Mean nearest-neighbour distance, electron affinity, minimum direct gap and surface energy across films that contain antimony

For 8 films that contain antimony, mean nearest-neighbour distance, electron affinity, minimum direct gap and surface energy were calculated with LDA using VASP. The results are tabulated below.

| crystal | crystal structure | film | mean nearest-neighbour distance (Å) | electron affinity (eV) | minimum direct gap (eV) | surface energy (J/m²) |
|---|---|---|---|---|---|---|
| B3SbAs2(100) | Imm2 | 6.9 Å | 2.050 | 5.01 | 0.53 | 1.62 |
| Li3Zn2SbO6(010) | C2/m | 13.4 Å | 1.999 | 3.41 | 2.50 | 1.21 |
| IrSbS(110) | Pmn2_1 | 12.1 Å | 2.397 | 4.83 | 0.33 | 1.21 |
| Al3Sb2As(010) | Imm2 | 19.0 Å | 2.517 | 4.56 | 0.95 | 0.71 |
| BaCa2Sb2(11-20) | P-3m1 | 10.2 Å | 3.121 | 2.84 | 1.20 | 0.68 |
| AlIn2Sb2As(010) | Imm2 | 13.2 Å | 2.605 | 4.30 | 0.47 | 0.54 |
| NaAg2SbS4(100) | I-42m | 15.2 Å | 2.412 | 4.76 | 0.97 | 0.43 |
| Sb4Te3S3(010) | C2/m | 8.2 Å | 2.575 | 4.30 | 0.81 | 0.40 |

In most cases, the mean nearest-neighbour distance decreases as the surface energy increases. An exception: the surface energy of BaCa2Sb2(11-20) is higher than that of NaAg2SbS4(100) (0.68 J/m² against 0.43 J/m²), whereas its mean nearest-neighbour distance is larger (3.121 Å against 2.412 Å).